Calculations with LDA in SIESTA gave the distance to the site's neighbours, change in volume per atom and density of states near the Fermi level listed here for 16 point defects in crystals that contain sulfur.

```
crystal     crystal structure                     defect  mean distance to neighbours (Å)  change in volume (%)  DOS within 0.4 eV of the Fermi level (states/eV per atom)
ZrTiSe2S2               P-3m1                    12.5% P                             2.42                 -1.08                                                       0.23
NbSnS2               P6_3/mmc                      25% O                             2.18                 -8.32                                                       0.29
PtTeS                    P3m1                   16.7% Sb                             2.64                  3.79                                                       0.30
NbW3SeS7                 P3m1                   14.3% Sb                             2.90                  3.23                                                       0.33
TaMoSe2S2                P3m1  P-doped, cell of 24 atoms                             2.42                 -0.04                                                       0.37
W4Te5S3                    Pm                     25% Ta                             2.73                  0.85                                                       0.37
ReMo3Se4S4                 Pm                     25% Br                             2.83                  4.15                                                       0.21
TiS                 NiAs type                   12.5% Se                             2.52                  2.19                                                       0.58
Ta2Mo2TeS7                 Cm                   14.3% As                             2.65                  0.39                                                       0.49
NbWSe2S2                P-6m2                     25% Br                             2.61                  0.03                                                       0.24
Co3S4                   Fd-3m                   8.33% Ni                             2.12                  0.24                                                       0.55
Cu3SbS4                 I-42m                   16.7% Zn                             2.33                  2.63                                                       0.33
ZrMoS4                  P-6m2  V-doped, cell of 24 atoms                             2.36                 -3.25                                                       0.29
Nb3S2O2                    Pm                    12.5% P                             2.43                  0.59                                                       0.40
ScNbSe2S2                P3m1                   12.5% Cl                             2.56                 -0.06                                                       0.63
Sn4Te3S5                   Cm                   12.5% Al                             2.54                 -2.05                                                       0.30
```

The density of states near the Fermi level and the change in volume per atom did not appear to be related in any clear way here.